### Films with (001) faces that contain oxygen, with computed ionisation energy and band gap

The table below lists the ionisation energy and band gap of 13 films with (001) faces that contain oxygen, as calculated with PBE in CP2K. The geometries were taken from an earlier relaxation carried out with PBEsol.

```
crystal           crystal structure                    film  ionisation energy (eV)  band gap (eV)
ZnO(001)                  rock salt                  12.8 Å                     5.1          0.817
SiGeO4(001)                 P-42_1m                  11.1 Å                     6.3          0.934
Zr5Si5S4O16(001)                  –  13 Å, S at the surface                     5.9          1.352
TaNO(001)                      C2/m                   6.4 Å                     6.1          1.996
YNbO4(001)                     P2_1                   5.3 Å                     3.6          2.416
MgTa2O6(001)               P4_2/mnm                   9.2 Å                     7.6          2.664
TiO2(001)                      Pnma                  13.5 Å                     6.6          2.681
ScInO3(001)                    C2/m                   6.6 Å                     6.5          2.721
Al2O3(001)                     C2/m                   5.5 Å                     6.8          3.052
SrHfO3(001)                    Pnma                   5.7 Å                     5.2          3.241
CaMgO4(001)                  P2_1/c                   5.2 Å                     4.6          3.260
LaTaO4(001)                  P2_1/c                  11.5 Å                     5.6          3.942
ZnWO4(001)                     P2/c                   4.9 Å                     7.8          3.973
```

When the ionisation energy is compared with the band gap, no consistent pattern is found for these crystals. Of the crystals listed, ZnWO4(001) has the largest band gap (3.973 eV), while ZnO(001) has the smallest band gap (0.817 eV).